Below, the table shows the density and volume per atom of 7 crystals that contain titanium, as we calculate them with rigid-ion Morse in LAMMPS 22 Jul 2025. We do not calculate the mean atomic mass. We take it from the formula of each crystal.

| crystal | mean atomic mass (u) | density (g/cm³) | volume per atom (Å³) |
|---|---|---|---|
| CaTiAl2O6 (R32) | 23.79 | 3.93 | 10.048 |
| TiO2 (C2/c) | 26.62 | 2.78 | 15.898 |
| SrCaTi2O6 (I-42m) | 31.94 | 4.53 | 11.703 |
| Sr3Ti2SnO9 (Cmmm) | 41.42 | 5.49 | 12.528 |
| BaSr2TiSn2O9 (P-3m1) | 49.46 | 6.23 | 13.188 |
| Ba4ZrTiSn2O12 (I4/mmm) | 55.89 | 6.69 | 13.883 |
| Ba3TiO5 (I4/mcm) | 59.98 | 5.53 | 18.002 |

The highest density we find is that of Ba4ZrTiSn2O12, 6.69 g/cm³, and the lowest density is that of TiO2, 2.78 g/cm³. Crystals with a higher density tend to have a higher mean atomic mass as well.

CaTiAl2O6 does not follow this trend. Its density is higher than that of TiO2 (3.93 g/cm³ against 2.78 g/cm³), but its mean atomic mass is lower (23.79 u against 26.62 u). The atoms of TiO2 are heavier, yet TiO2 is less dense than CaTiAl2O6. The reason is that they take up more room, 15.898 Å³ per atom against 10.048 Å³. Since density is the mean atomic mass divided by the volume per atom, the extra volume outweighs the extra mass.